This table holds calculated maximum atomic spin moment and change in volume per atom for 10 point defects in crystals that contain oxygen. The calculations used PBEsol and were run in VASP.

| crystal | crystal structure | defect | max. spin moment of an atom (μB) | change in volume (%) |
|---|---|---|---|---|
| TiZnO3 | R3c | Al-doped, cell of 40 atoms | 0.21 | -0.9 |
| MgZn2O3 | P31m | Ag-doped, cell of 36 atoms | 0.28 | 1.5 |
| Sr2TiMnO6 | Fm-3m | Ni-doped, cell of 40 atoms | 2.50 | -0.4 |
| Ba2NbFeO6 | P4/mmm | 16.7% Cl | 3.08 | 21.1 |
| SiO2 | P3_121 | 5.56% N | 0.54 | 0.8 |
| NbVO4 | Imm2 | 6.25% F | 1.69 | 1.6 |
| LuH3O3 | P6_3 | Ti-doped, cell of 28 atoms | 0.87 | -0.7 |
| Mg2P2O7 | C2/m | 16.7% Ge | 0.24 | 2.7 |
| AlGaO3 | R3c | Pb-doped, cell of 40 atoms | 0.25 | 5.0 |
| BaSrCr2O6 | Fm-3m | V-doped, cell of 40 atoms | 1.75 | 0.4 |

Knowing the maximum atomic spin moment of a crystal in this set says little about its change in volume per atom. The largest maximum atomic spin moment in the table belongs to Ba2NbFeO6 with 16.7% Cl (3.08 μB), the smallest to Al-doped TiZnO3 (0.21 μB).